For 15 point defects in crystals that contain phosphorus, the maximum atomic spin moment and maximum gap near the Fermi level were determined by calculation. The method was LDA and the code was CP2K 2026.2. The crystal structures had previously been relaxed with r2SCAN.

| crystal | crystal structure | defect | max. spin moment of an atom (μB) | max. gap near the Fermi level (eV) |
|---|---|---|---|---|
| Al5InP6 | C222 | In-on-P antisite (next to 4 Al), cell of 24 atoms | 0.000 | 0.31 |
| HgP4 | P2_1/c | P-on-Hg antisite, cell of 40 atoms | 0.368 | 0.39 |
| Al4SbAs2P | Pmm2 | Sb vacancy, cell of 31 atoms | 0.265 | 0.43 |
| GaP | zinc blende | Se-doped, cell of 32 atoms | 0.422 | 0.47 |
| AlInSbP | R3m | In vacancy, cell of 27 atoms | 0.520 | 0.47 |
| Ga2InP3 | I-4m2 | In vacancy, cell of 29 atoms | 0.164 | 0.75 |
| Al4As3P | P-43m | Pb-doped, cell of 32 atoms | 0.192 | 0.79 |
| Al5In2As4P3 | R3m | Sn-doped, cell of 42 atoms | 0.313 | 0.90 |
| AlGaAsP | R3m | As vacancy, cell of 27 atoms | 0.387 | 1.02 |
| Al2GaAsP2 | I-4m2 | 10% Pb | 0.203 | 1.02 |
| Al3As2P | Imm2 | Ti-doped, cell of 30 atoms | 0.999 | 1.08 |
| Al6GaP7 | Cm | P vacancy (site 6 of 7), cell of 41 atoms | 0.331 | 1.24 |
| P | – | Zn-doped, sheet, cell of 32 atoms | 0.177 | 1.27 |
| Zn2PHO5 | P-1 | 12.5% Sb | 0.827 | 2.10 |
| LaYP2O8 | I-4m2 | 25% Ge | 0.138 | 4.91 |

The largest maximum atomic spin moment in the table belongs to Ti-doped Al3As2P (0.999 μB), and the smallest to the In-on-P antisite in Al5InP6 (0.000 μB). The maximum gap near the Fermi level and the maximum atomic spin moment do not appear to be related in any systematic way here.